**Table of elastic constant C12 and heat capacity at 300 K: crystals of space group P6_3mc**

We ran PBEsol calculations in VASP 6.6.1 for 8 crystals of space group P6_3mc, and the table shows the resulting elastic constant C12 and heat capacity at 300 K.

```
crystal	C12 (GPa)	isobaric heat capacity at 300 K (J/(K·mol of atoms))
KSnBi	16	25.0
KSnSb	16	24.9
KSnP	20	23.9
NaSnP	20	23.8
HgS	53	23.5
CdS	53	23.2
MgS	50	22.0
SiC	114	13.7
```

Of all entries, SiC has the lowest heat capacity at 300 K and KSnBi the highest, at 13.7 J/(K·mol of atoms) and 25.0 J/(K·mol of atoms) respectively. Crystals with a higher heat capacity at 300 K tend to have a lower elastic constant C12, though not in every case. The trend does not hold for HgS and MgS. HgS has a higher heat capacity at 300 K than MgS (23.5 J/(K·mol of atoms) and 22.0 J/(K·mol of atoms)). Its elastic constant C12 of 53 GPa is still higher than the 50 GPa of MgS.